**Effective electron mass, minimum direct gap, electron affinity and ionisation energy of single layers**

We start from a table of 10 single layers. The columns give the effective electron mass, minimum direct gap, electron affinity and ionisation energy, which were obtained from LDA calculations run in SIESTA. All crystal structures were first relaxed with r2SCAN+D3(BJ), and the calculations were then done on those structures.

| crystal | electron mass (mₑ) | minimum direct gap (eV) | electron affinity (eV) | ionisation energy (eV) |
|---|---|---|---|---|
| GaTeCl | 0.3 | 2.49 | 4.282 | 6.7 |
| PtSn2S6 | 0.7 | 1.85 | 5.139 | 6.5 |
| ZrS2 | 0.5 | 1.54 | 5.446 | 6.5 |
| ZrHfTiS6 | 0.5 | 1.01 | 5.637 | 6.3 |
| WMoSe2S2 | 0.4 | 1.55 | 4.262 | 5.8 |
| In2TeSe | 0.2 | 1.44 | 4.428 | 5.8 |
| In2Se3 | 0.2 | 1.28 | 4.448 | 5.7 |
| W2Se3S | 0.4 | 1.66 | 3.970 | 5.6 |
| InTe | 0.1 | 1.51 | 4.012 | 5.5 |
| CuI | 0.3 | 2.59 | 2.300 | 4.9 |

If we sort by ionisation energy, GaTeCl comes out on top with 6.7 eV and CuI ends up last with 4.9 eV. Comparing the columns, crystals with a larger electron affinity mostly have a higher ionisation energy as well. An exception appears with ZrHfTiS6 and GaTeCl. Although ZrHfTiS6 has the larger electron affinity (5.637 eV against 4.282 eV), its ionisation energy of 6.3 eV is lower than the 6.7 eV of GaTeCl.